The table lists the density of states near the Fermi level and maximum atomic spin moment of 10 crystals of four elements, which we calculate with r2SCAN in the unnamed code. A relaxation with PBE precedes these calculations and fixes the structures.

| crystal | DOS within 0.2 eV of the Fermi level (states/eV per atom) | max. spin moment of an atom (μB) |
|---|---|---|
| FeCoNiPd (P4mm) | 0.80 | 3.03 |
| Sc2Co2N3Cl3 (P-6m2) | 0.57 | 2.41 |
| CrAlCuSb (P2_1) | 0.47 | 2.89 |
| Mn3Ni3BiP2 (P-6) | 0.43 | 3.51 |
| Sr2MgReO6 (Fm-3m) | 0.33 | 0.48 |
| Na2CrFeF6 (C2/m) | 0.32 | 3.42 |
| Mn3Pt3SbP2 (P-6) | 0.30 | 3.96 |
| BaSrRu2O6 (I-42m) | 0.26 | 1.15 |
| SrRu2PbO6 (P4mm) | 0.26 | 1.17 |
| ErTlTeSe (R3m) | 0.20 | 2.92 |

The density of states near the Fermi level spans from 0.20 states/eV per atom for ErTlTeSe to 0.80 states/eV per atom for FeCoNiPd. In this table the maximum atomic spin moment and the density of states near the Fermi level show no clear relation. The maximum atomic spin moment barely separates CrAlCuSb (2.89 μB) from ErTlTeSe (2.92 μB), while the density of states near the Fermi level does: 0.47 states/eV per atom against 0.20 states/eV per atom. Averaging over the 3 crystals that contain strontium, we obtain a density of states near the Fermi level of 0.28 states/eV per atom. The remaining crystals average 0.44 states/eV per atom.